For 7 crystals that contain tin I ran PBEsol calculations in VASP. The table shows the resulting mean nearest-neighbour distance and density. The mean atomic mass isn't a calculated result. It follows directly from the formula.

```
crystal      structure  mean nearest-neighbour distance (Å)  mean atomic mass (u)  density (g/cm³)
Sn2Pb6TeSe7         Pm                                 3.01                 135.1             7.87
Zr5Sn3Se      P6_3/mcm                                 2.84                  99.0             7.83
GeSn4Te5          R-3m                                 3.09                 118.5             6.57
KLaZrSnO6      P-42_1m                                 2.17                  48.4             5.97
Si3Ge2Sn3C4         Cm                                 2.05                  52.8             5.46
TiGe2SnO6          R3m                                 1.96                  40.8             5.28
Rb2SnF6          P-3m1                                 2.20                  44.8             4.42
```

Of all the entries, Sn2Pb6TeSe7 comes out with the highest density (7.87 g/cm³), while the lowest density belongs to Rb2SnF6 (4.42 g/cm³). I see a tendency for a higher mean atomic mass to come with a higher density, with a few entries that don't follow it. It doesn't hold for every pair. For GeSn4Te5 I get a mean atomic mass of 118.5 u and a density of 6.57 g/cm³, for Zr5Sn3Se a mean atomic mass of 99.0 u and a density of 7.83 g/cm³, so GeSn4Te5 has the higher mean atomic mass but its density is lower. The density of GeSn4Te5 is lower than that of Zr5Sn3Se despite its heavier atoms, simply because the volume per atom of GeSn4Te5 is 29.968 Å³, against 21.004 Å³ for Zr5Sn3Se.

These results don't settle whether each crystal can be made, and some of them are purely hypothetical.